Calculations with PBEsol, run in SIESTA, supplied the volume per atom and formation energy of the 9 crystals that contain aluminium collected in the table below. The mean atomic mass does not come from the calculations at all but simply from the composition in the formula.

```
crystal     structure  mean atomic mass (u)  volume per atom (Å³)  formation energy (eV/atom)
AlGaIn4Sb6         Pm                   107                 33.13                      -0.078
AlGaSbAs         P3m1                    73                 26.12                      -0.233
AlIn        rock salt                    71                 23.54                       0.299
Al2InNi3        P-3m1                    57                 12.91                      -0.418
Sr2TaAlO6      P4/mmm                    48                 12.02                      -3.269
Ti4AlGeC2       P-6m2                    39                 13.41                      -0.860
LuScAl2O6        Imm2                    37                  9.73                      -3.403
Al3Ga2AsN4       Imm2                    35                 12.89                      -0.853
Sc4AlInN6        C2/m                    34                 11.02                      -1.750
```

- Of all the crystals listed, AlGaIn4Sb6 has the largest volume per atom, namely 33.13 Å³, and LuScAl2O6 the smallest, namely 9.73 Å³.
- In most cases, the crystals with the higher formation energy are also the ones with the larger volume per atom.
- Not every crystal follows suit. Although AlIn exceeds AlGaIn4Sb6 in formation energy, with 0.299 eV/atom against -0.078 eV/atom, its volume per atom of 23.54 Å³ is smaller than that of AlGaIn4Sb6, which is 33.13 Å³.